For 9 crystals of space group Immm, we calculated the Fermi velocity and density of states near the Fermi level with PBEsol in SIESTA 5.4.2, and the results are collected in the table below. The mean atomic mass is not a calculated quantity but follows directly from the chemical formula.

| crystal | mean atomic mass (u) | mean Fermi velocity (×10⁵ m/s) | DOS within 0.2 eV of the Fermi level (states/eV per atom) |
|---|---|---|---|
| TaNbSi2 | 82.5 | 7.5 | 0.468 |
| Al2Ni | 37.6 | 7.4 | 0.274 |
| NbWSi2 | 83.2 | 6.8 | 0.554 |
| HfNbSi2 | 81.9 | 6.3 | 0.399 |
| ZrNbSi2 | 60.1 | 6.1 | 0.449 |
| Pt2Mo | 162.0 | 5.5 | 0.596 |
| TiNbSi2 | 49.2 | 5.3 | 0.484 |
| VNi2 | 56.1 | 3.5 | 0.846 |
| AlCoCu2 | 53.3 | 3.3 | 0.689 |

The Fermi velocity ranges from 3.3 ×10⁵ m/s for AlCoCu2 to 7.5 ×10⁵ m/s for TaNbSi2. Across the table, Fermi velocity and density of states near the Fermi level broadly move in opposite directions.

One departure from this trend involves TaNbSi2 and HfNbSi2: although the Fermi velocity of TaNbSi2 is higher (7.5 ×10⁵ m/s versus 6.3 ×10⁵ m/s), its density of states near the Fermi level, 0.468 states/eV per atom, is higher than that of HfNbSi2, 0.399 states/eV per atom. Nor does the tendency hold for NbWSi2 and ZrNbSi2. Here the Fermi velocity of NbWSi2, 6.8 ×10⁵ m/s, is higher than the 6.1 ×10⁵ m/s of ZrNbSi2, but the corresponding density of states near the Fermi level values are 0.554 states/eV per atom and 0.449 states/eV per atom, so the density of states near the Fermi level of NbWSi2 is higher.